Calculations with PBEsol in GPAW 26.7.0 provide the density and mean nearest-neighbour distance of 14 crystals that contain zirconium, which are set out in the table below.

```
crystal     structure  density (g/cm³)  mean nearest-neighbour distance (Å)
LuYZrTa          Pmm2            9.464                                3.064
ZrPb2          P2_1/m           11.430                                3.058
ZrPt        CsCl type           13.086                                2.868
Zr2Te3            R-3            6.936                                2.867
CaZrPd4Bi2       R-3m           10.283                                2.788
Zr2SiGe3           Cm            6.826                                2.638
Zr2CuAgSi4      P-4m2            6.110                                2.612
ZrTiGe2          R-3m            6.458                                2.607
ZrHfAl2Fe2      P-62m            7.902                                2.548
ZrRuB           P-62m            8.673                                2.402
BaSrZr2O6       Fm-3m            5.836                                2.248
Ba3ZrTi2O9       Cmmm            6.193                                2.152
SrSc2ZrO6      P4/mmm            4.879                                2.123
CaZrCo2O6      P4/mmm            5.848                                1.971
```

Within this set, ZrPt has the highest density, at 13.086 g/cm³, whereas SrSc2ZrO6 has the lowest density, at 4.879 g/cm³. On the whole, crystals with a higher density also tend to have a larger mean nearest-neighbour distance, although the tendency is not without exceptions. The comparison between ZrRuB and Zr2SiGe3 does not fit this picture. The density of ZrRuB is 8.673 g/cm³, higher than the 6.826 g/cm³ of Zr2SiGe3, but the mean nearest-neighbour distance of ZrRuB is smaller, at 2.402 Å compared with 2.638 Å. Averaging the density separately gives 5.689 g/cm³ for the 4 crystals that contain oxygen and 8.717 g/cm³ for the rest of the table.